Below are the electron affinity and band gap for 6 films that contain zinc. All values are my own calculations, done with PBEsol in CP2K. The geometries come from an earlier relaxation with PBE.

<table>
<tr><th>crystal</th><th>crystal structure</th><th>film</th><th>electron affinity (eV)</th><th>band gap (eV)</th></tr>
<tr><td>ZnSnO3(0001)</td><td>R-3</td><td>19.1 Å</td><td>5.60</td><td>1.4</td></tr>
<tr><td>ZnGeN2(11-20)</td><td>P3m1</td><td>4.8 Å</td><td>5.23</td><td>0.4</td></tr>
<tr><td>MgZnCd2S2O2(110)</td><td>Amm2</td><td>8.7 Å</td><td>4.43</td><td>1.2</td></tr>
<tr><td>MgZn4S5(11-20)</td><td>–</td><td>8 Å, S at the surface</td><td>3.64</td><td>2.5</td></tr>
<tr><td>MgZnSe2(11-20)</td><td>P3m1</td><td>6.2 Å</td><td>3.59</td><td>2.4</td></tr>
<tr><td>Mg5ZnO6(100)</td><td>C2/m</td><td>12.8 Å</td><td>2.21</td><td>3.0</td></tr>
</table>

- Sorting by band gap roughly reverses the order by electron affinity, since larger band gaps tend to come with smaller electron affinities.
- ZnSnO3(0001) and ZnGeN2(11-20) go against this. ZnSnO3(0001) has the larger band gap of the two, 1.4 eV compared with 0.4 eV, but its electron affinity, 5.60 eV, is larger than the 5.23 eV of ZnGeN2(11-20).
- Of all entries, Mg5ZnO6(100) comes out with the largest band gap (3.0 eV). The smallest band gap is that of ZnGeN2(11-20), at 0.4 eV.